This table gives calculated values, not measured ones: the formation energy and minimum optical phonon frequency of 15 crystals that contain silicon, obtained with LDA in SIESTA. Unlike the other columns, the mean atomic mass requires no calculation beyond the formula.

\begin{tabular}{lrrr}
\hline
crystal & mean atomic mass (u) & formation energy (eV/atom) & min. optical phonon at Γ (cm⁻¹) \\
\hline
SiPbBiSb (R3m) & 141.5 & 0.2426 & 22.7 \\
ZnSiN2 (R3m) & 30.4 & -0.9729 & 164.0 \\
CoPdMo2Si2 (R-3m) & 68.9 & 0.2600 & 128.5 \\
CdCu2SiTe4 (I-42m) & 97.2 & -0.0058 & 36.5 \\
BaSrSi4 (P2/m) & 56.2 & -0.4884 & 102.8 \\
TiV2Si6 (C222) & 35.4 & -0.6206 & 141.4 \\
Cu2HgSiTe4 (I-42m) & 108.3 & 0.0150 & 33.1 \\
MgZnSi2O6 (R3) & 24.2 & -2.9884 & 165.7 \\
Si6SnPb (R3m) & 61.8 & 0.2112 & 48.3 \\
LiSiPb (P6\_3/mmc) & 80.7 & 0.0612 & 45.0 \\
Mn2ReSi (Heusler) & 81.0 & -0.2439 & 183.2 \\
ZrSi (Cmmm) & 59.7 & -0.6512 & 107.8 \\
MoSiC2 (P-4m2) & 37.0 & 0.4140 & 195.6 \\
SiPbTeC (R3m) & 93.7 & 0.6838 & 53.7 \\
Hf2TiSi6 (C222) & 63.7 & -0.6134 & 108.6 \\
\hline
\end{tabular}

Crystals with a higher minimum optical phonon frequency mostly have a lower mean atomic mass. The tendency does not hold between Mn2ReSi and BaSrSi4: the minimum optical phonon frequency is 183.2 cm⁻¹ for Mn2ReSi and 102.8 cm⁻¹ for BaSrSi4, but the mean atomic mass is 81.0 u for Mn2ReSi and 56.2 u for BaSrSi4, so Mn2ReSi has the higher mean atomic mass. MoSiC2 has the highest minimum optical phonon frequency in the table, at 195.6 cm⁻¹, and SiPbBiSb the lowest, at 22.7 cm⁻¹. Among the 4 crystals that contain lead, the mean minimum optical phonon frequency is 42.4 cm⁻¹, against 124.3 cm⁻¹ for all other entries.

Some of the crystals here exist only on paper, and calculations like these do not tell which of them can be made.